### Computed Poisson's ratio, bulk modulus, Young's modulus and band gap, crystals that contain zinc

The data set covers 8 crystals that contain zinc. Their Poisson's ratio, bulk modulus, Young's modulus and band gap are computed values, from PBE calculations run in VASP.

| crystal | Poisson's ratio | bulk modulus (GPa) | Young's modulus (GPa) | band gap (eV) |
|---|---|---|---|---|
| Mg3ZnO4 (R-3m) | 0.2455 | 155.4 | 237.2 | 3.1 |
| Mg2ZnCdO4 (R3m) | 0.2924 | 146.3 | 182.9 | 1.4 |
| MgZn6CdS8 (P-42m) | 0.3121 | 65.7 | 74.1 | 2.0 |
| ZnHg2Te3 (Imm2) | 0.3171 | 37.0 | 40.6 | 0.0 |
| Mg2ZnCdO4 (P4mm) | 0.3211 | 125.9 | 135.1 | 0.4 |
| Zn2HgTe2S (P3m1) | 0.3241 | 43.3 | 45.7 | 0.0 |
| ZnCd3TeSe3 (R3m) | 0.3356 | 44.5 | 44.0 | 0.5 |
| Zn2CuAg (P4/mmm) | 0.3741 | 101.0 | 76.3 | 0.0 |

As a rule, though not without exception, a larger band gap is accompanied by a lower Poisson's ratio in this set. The trend does not hold for ZnCd3TeSe3 and ZnHg2Te3. Although ZnCd3TeSe3 has the larger band gap of the two (0.5 eV versus 0.0 eV), its Poisson's ratio of 0.3356 is higher than that of ZnHg2Te3 (0.3171). Taking only the 4 crystals that contain magnesium, the mean band gap comes to 1.7 eV. The other crystals give a mean of 0.1 eV.

Please bear in mind that some of these crystals exist only on paper, and calculations like these do not show which can be made.